Crystals of space group Ima2 that contain nitrogen: formation energy, lattice parameter b and lattice parameter a

This table holds calculated formation energy, lattice parameter b and lattice parameter a for 7 crystals of space group Ima2 that contain nitrogen. The calculations used PET-OMat-S and were run in UPET.

| crystal | formation energy (eV/atom) | b (Å) | a (Å) |
|---|---|---|---|
| MgSiN2 | −0.9048 | 7.165 | 5.320 |
| Ta2NbCN2 | −0.8908 | 9.096 | 5.858 |
| HfPbN2 | −0.7496 | 8.443 | 6.197 |
| Al2PN | −0.7263 | 7.045 | 6.973 |
| TiPbN2 | −0.6450 | 8.150 | 5.986 |
| MgGeN2 | −0.2662 | 7.555 | 5.538 |
| MgSnN2 | −0.0178 | 8.264 | 5.881 |

For Al2PN the lattice parameter a is 6.973 Å, the largest value here. For MgSiN2 it is 5.320 Å, the smallest value. The formation energy does not follow the lattice parameter a in any clear way in these data. Averaged over the 3 crystals that contain magnesium, the lattice parameter a is 5.580 Å. Over the remaining crystals it is 6.253 Å. Down the group, with only one element changed, the lattice parameter a rises steadily: MgSiN2 5.320 Å, MgGeN2 5.538 Å, MgSnN2 5.881 Å.